### Volume per atom, formation energy and maximum atomic spin moment of crystals of space group Cmce

The table lists volume per atom, formation energy and maximum atomic spin moment for 13 crystals of space group Cmce, calculated at the PBE+U level with VASP 6.6.1. Unlike the other columns, the mean atomic mass is fixed by the formula alone.

| crystal | mean atomic mass (u) | volume per atom (Å³) | formation energy (eV/atom) | max. spin moment of an atom (μB) |
|---|---|---|---|---|
| Sr2MnF6 | 38.24 | 14.6 | -3.73 | 4.65 |
| Sr2MnGa2O6 | 42.33 | 16.2 | -2.58 | 4.61 |
| MgTi2Ni2O8 | 28.11 | 11.2 | -2.38 | 1.49 |
| KSrCrO3 | 37.79 | 16.8 | -2.29 | 2.81 |
| V2Mn3O8 | 30.36 | 12.5 | -2.28 | 4.58 |
| CsSrFeO3 | 54.06 | 18.5 | -2.17 | 4.11 |
| V2MnFe2O8 | 30.50 | 12.2 | -2.11 | 4.57 |
| CsSrCoO3 | 54.58 | 17.9 | -2.00 | 2.88 |
| CsRbCrO3 | 53.06 | 21.5 | -1.96 | 1.92 |
| Cr2Pb4O7 | 80.37 | 16.2 | -1.65 | 2.90 |
| Mn3Rh2O8 | 38.36 | 11.5 | -1.56 | 4.15 |
| SrEu2AlP3 | 73.06 | 26.4 | -1.07 | 6.73 |
| Gd2AlRu2 | 108.72 | 20.7 | -0.40 | 6.94 |

Extremes of volume per atom: SrEu2AlP3 at 26.4 Å³ and MgTi2Ni2O8 at 11.2 Å³. Volume per atom and mean atomic mass tend to increase together across the table. One departure: CsRbCrO3 exceeds Cr2Pb4O7 in volume per atom (21.5 Å³ against 16.2 Å³), while its mean atomic mass of 53.06 u is lower than the 80.37 u of Cr2Pb4O7. A further exception is KSrCrO3: its volume per atom is larger than that of Mn3Rh2O8 (16.8 Å³ vs. 11.5 Å³), yet its mean atomic mass is lower (37.79 u vs. 38.36 u). Averaged over the 5 crystals that contain manganese, the volume per atom is 13.4 Å³. The remaining crystals average 18.6 Å³.